Each of the 14 films that contain tellurium in the table was calculated with r2SCAN in VASP 6.6.1, and the columns give the resulting band gap, mean nearest-neighbour distance and ionisation energy.

```
crystal,crystal structure,film,band gap (eV),mean nearest-neighbour distance (Å),ionisation energy (eV)
InBiTe2(11-20),R-3m,9.0 Å,0.361,3.015,4.238
Pb2TeSe(110),P4mm,6.3 Å,1.361,2.885,4.611
CdPb4Te4S(11-20),R3m,6.6 Å,0.485,2.854,4.665
SnPb2Te2Se(11-20),P-3m1,4.4 Å,1.308,2.887,4.699
Sc2GeTe4(100),I-4m2,8.8 Å,0.721,2.800,4.848
SrSnTe2(001),–,"13 Å, Sn at the surface",0.950,3.113,4.954
CdPbTeSe(11-20),R3m,8.5 Å,1.330,2.735,5.078
CdPbTeS(11-20),R3m,6.3 Å,2.185,2.681,5.242
ZnHg4Te5(11-20),R3m,4.5 Å,1.701,2.710,5.305
HgCdTe2(11-20),P3m1,9.2 Å,1.463,2.787,5.455
MgHgTe2(11-20),R3m,9.2 Å,1.641,2.762,5.612
Cd2TeSe(11-20),P3m1,4.5 Å,2.581,2.633,5.969
Cd4TeSeS2(010),Cm,4.3 Å,2.666,2.523,6.142
MgTe(110),zinc blende,9.2 Å,3.225,2.740,6.143
```

Where the ionisation energy is higher, the band gap is usually larger too. Compare Sc2GeTe4(100) and Pb2TeSe(110): the ionisation energy is 4.848 eV for Sc2GeTe4(100) and 4.611 eV for Pb2TeSe(110), yet the band gap of Sc2GeTe4(100), 0.721 eV, is smaller than that of Pb2TeSe(110), 1.361 eV.

Another counterexample is found in HgCdTe2(11-20) and CdPbTeS(11-20). With 5.455 eV, HgCdTe2(11-20) has a higher ionisation energy than CdPbTeS(11-20) with 5.242 eV, while its band gap (1.463 eV) is smaller than that of CdPbTeS(11-20) (2.185 eV). The band gap ranges from 0.361 eV for InBiTe2(11-20) to 3.225 eV for MgTe(110).